The table lists electron affinity, ionisation energy and band gap for 13 films that contain phosphorus, calculated with r2SCAN in VASP 6.6.1. All structures were relaxed with PBE before these calculations.

```
crystal           crystal structure                   film  electron affinity (eV)  ionisation energy (eV)  band gap (eV)
B2PN(11-20)                    P3m1                  8.7 Å                    3.74                     4.9            1.1
In5As3P2(11-20)                 R3m                  6.5 Å                    4.40                     5.3            0.8
Ga5As2P3(100)                 I-4m2                  5.9 Å                    4.83                     5.4            0.6
In2AsP(11-20)                   R3m                  4.3 Å                    3.49                     5.5            2.0
Ga2AsP(11-20)                  P3m1                  7.9 Å                    3.78                     5.6            1.8
AlInP2(11-20)                   R3m                 10.1 Å                    4.27                     5.7            1.4
BP(10-10)                  wurtzite                  8.3 Å                    4.40                     5.3            0.9
Al4Ga2As3P3(100)                  –  8 Å, P at the surface                    4.15                     5.7            1.5
AuPS4(100)                      I-4                  9.8 Å                    5.33                     6.1            0.8
SrCuP(11-20)               P6_3/mmc                  4.1 Å                    2.28                     3.4            1.1
In5As2P3(11-20)                 R3m                  4.3 Å                    3.50                     5.5            2.0
Ga3In2P5(010)                    Cm                  6.0 Å                    4.73                     5.5            0.8
Al4Bi2SbP(11-20)               P3m1                 10.8 Å                    3.77                     4.8            1.0
```

B2PN(11-20) (3.74 eV) and Ga2AsP(11-20) (3.78 eV) are close in electron affinity, yet their band gap is 1.1 eV and 1.8 eV. In most pairs of crystals, the one with the larger electron affinity has the smaller band gap. Compare Ga2AsP(11-20) and SrCuP(11-20): electron affinity is 3.78 eV and 2.28 eV, band gap is 1.8 eV and 1.1 eV. So Ga2AsP(11-20) has the larger electron affinity but the larger band gap. Mean band gap: 1.4 eV for the 6 crystals that contain arsenic, 1.0 eV for the rest.